### Computed elastic constant C11 and volume per atom for crystals of space group R3m

All elastic constant C11 and volume per atom values for the 13 crystals of space group R3m below were calculated in UPET 0.3.1 at the PET-MAD-S 1.6 level.

| crystal | C11 (GPa) | volume per atom (Å³) |
|---|---|---|
| Hf2Nb2VC5 | 467.15 | 11.27 |
| Ti3Nb2V2N7 | 417.95 | 9.62 |
| Zr3HfCN3 | 390.26 | 12.29 |
| Al3B2As2N3 | 212.10 | 12.56 |
| CoCuSeO | 165.64 | 13.94 |
| HgSnN2 | 146.13 | 16.34 |
| Li2AlCuAs2 | 142.70 | 17.62 |
| Y2PdPtBi2 | 142.41 | 24.92 |
| Al5As2P3 | 142.26 | 21.46 |
| GaInSbN | 108.46 | 21.68 |
| GaInSbAs | 94.06 | 28.81 |
| In4Sb2AsP | 82.79 | 30.85 |
| AlIn3Sb3As | 82.55 | 31.75 |

The elastic constant C11 and the volume per atom tend to move in opposite directions: where the elastic constant C11 is higher, the volume per atom is mostly smaller. The tendency does not hold for every pair. Hf2Nb2VC5 has the higher elastic constant C11 (467.15 GPa against 417.95 GPa for Ti3Nb2V2N7), yet its volume per atom of 11.27 Å³ is larger than that of Ti3Nb2V2N7, at 9.62 Å³. The 4 crystals that contain indium have a mean elastic constant C11 of 91.97 GPa, while the remaining ones average 247.40 GPa. Calculations of this kind do not show whether all of these crystals can actually be made, and some of them exist only on paper.